### Results for point defects in crystals that contain phosphorus: change in volume per atom and distance to the site's neighbours

This table collects calculated change in volume per atom and distance to the site's neighbours for 12 point defects in crystals that contain phosphorus, obtained with PBEsol in VASP.

```
crystal,crystal structure,defect,change in volume (%),mean distance to neighbours (Å)
Al3Sb2P,Imm2,16.7% Si,-1.7,2.49
GaInP2,I-42d,"Fe-doped, cell of 32 atoms",-0.9,2.25
SrZrPI,R3m,"Ca-doped, cell of 28 atoms",-0.8,2.75
TaNb3As2P2,Pmm2,25% Si,-0.4,2.57
AlGa2As2P,P3m1,25% Si,-0.4,2.38
TlPbPS4,Pnma,"Si-doped, cell of 28 atoms",-0.2,2.13
NbP,Fdd2,"5.56% S, +0.75% biaxial strain in the (110) plane",-0.1,2.53
In3SbAsP,P3m1,16.7% S,0.3,2.68
Ta2Nb2P3N,C2,8.33% Si,0.5,2.47
Au2P3,C2/m,5.56% As,1.0,2.37
AlB3P4,P-4m2,12.5% Se,2.1,2.16
Li2GaPTe,P4/mmm,"Ge-doped, cell of 25 atoms",2.4,2.56
```

The distance to the site's neighbours ranges from 2.13 Å for Si-doped TlPbPS4 to 2.75 Å for Ca-doped SrZrPI. In this table, distance to the site's neighbours and change in volume per atom show no clear relation. In distance to the site's neighbours, TaNb3As2P2 with 25% Si and Ge-doped Li2GaPTe are close, at 2.57 Å and 2.56 Å, yet in change in volume per atom they are well apart, at -0.4 % and 2.4 %.